## Crystals that contain tin: formation energy and volume per atom

Below are the formation energy and volume per atom of 12 crystals that contain tin, all calculated in the unnamed plane-wave code at the rVV10 level.

| crystal | formation energy (eV/atom) | volume per atom (Å³) |
|---|---|---|
| SrSnO2 (P4mm) | −2.108 | 17.8 |
| ZnSn3O4 (Pmm2) | −1.350 | 18.4 |
| ZnSnSeS (Pmc2_1) | −0.512 | 27.5 |
| SnBiSbS4 (R3m) | −0.474 | 25.9 |
| W2Sn2TeSeS6 (P3m1) | −0.343 | 22.7 |
| Ge7SnSe8 (Cm) | −0.288 | 25.5 |
| ReSnSe2S2 (Cm) | −0.280 | 23.5 |
| MoSnSe4 (P-6m2) | −0.225 | 23.9 |
| Sn3TeSe8 (R-3m) | −0.210 | 27.8 |
| WSn3Se4S4 (P-6m2) | −0.179 | 23.5 |
| CdSnTe2 (P-6m2) | −0.126 | 41.2 |
| CoCuAgSn (Pmmm) | 0.197 | 15.6 |

Sorting by formation energy gives no clear order in volume per atom. The volume per atom is largest for CdSnTe2, at 41.2 Å³, and smallest for CoCuAgSn, at 15.6 Å³.